## Table of change in volume per atom and maximum atomic spin moment for point defects in crystals that contain cadmium

For 11 point defects in crystals that contain cadmium, I calculated the change in volume per atom and maximum atomic spin moment with PBEsol in the unnamed code. The results are in the table below.

| crystal | crystal structure | defect | change in volume (%) | max. spin moment of an atom (μB) |
|---|---|---|---|---|
| Mg2CdSe3 | Cc | 5.56% As | 0.3 | 0.333 |
| CdSiN2 | Pna2_1 | C-doped, cell of 32 atoms | 0.9 | 0.293 |
| CdNi2O4 | I4_1/a | Li-doped, cell of 28 atoms | -3.2 | 0.656 |
| MnCd3Te4 | Pmm2 | Bi-doped, cell of 32 atoms | 0.1 | 4.098 |
| Cd2Co3Ni3N2 | Pmmm | 12.5% O | 0.5 | 0.984 |
| CdSe | wurtzite | Si-doped, cell of 36 atoms | -0.1 | 0.513 |
| AlCd2AgTe4 | Amm2 | 12.5% Fe | -1.6 | 3.056 |
| Cd2SnO4 | Pbam | Ag-doped, cell of 28 atoms | 0.1 | 0.377 |
| CdTe | zinc blende | Ru-doped, cell of 32 atoms | -1.6 | 1.080 |
| BeCd3S4 | P-43m | Bi-doped, cell of 32 atoms | 2.8 | 0.169 |
| Mg3Zn2CdO6 | P3m1 | 4.17% N | 0.3 | 0.423 |

Crystals with a larger maximum atomic spin moment tend, on the whole, to have a smaller change in volume per atom. This does not hold for Bi-doped MnCd3Te4 and Li-doped CdNi2O4. The maximum atomic spin moment of Bi-doped MnCd3Te4 is larger, at 4.098 μB against 0.656 μB, but its change in volume per atom is larger, at 0.1 % against -3.2 %.